The rows hold 6 films that contain silicon. Their work function and density of states near the Fermi level are calculated values, obtained with PW91 in GPAW 26.7.0. Before these calculations, each structure was relaxed with PBEsol.

| crystal | crystal structure | film | work function (eV) | DOS within 0.2 eV of the Fermi level (states/eV per atom) |
|---|---|---|---|---|
| CoSi2(111) | fluorite | 15.3 Å | 5.098 | 0.47 |
| PtSi(001) | Pnma | 8.9 Å | 4.848 | 0.39 |
| Si7C(010) | Cm | 9.1 Å | 4.799 | 0.28 |
| WSiC2(11-20) | P6_3mc | 7.7 Å | 4.712 | 0.30 |
| Si2GeC(11-20) | R3m | 8.8 Å | 4.630 | 0.27 |
| Ti3Si2C(100) | – | 10 Å, C at the surface | 3.010 | 0.52 |

The work function ranges from 3.010 eV for Ti3Si2C(100) to 5.098 eV for CoSi2(111). Work function and density of states near the Fermi level show no clear relation in this table. PtSi(001) and Si7C(010) have nearly the same work function, 4.848 eV and 4.799 eV. Their density of states near the Fermi level differs clearly, 0.39 states/eV per atom against 0.28 states/eV per atom.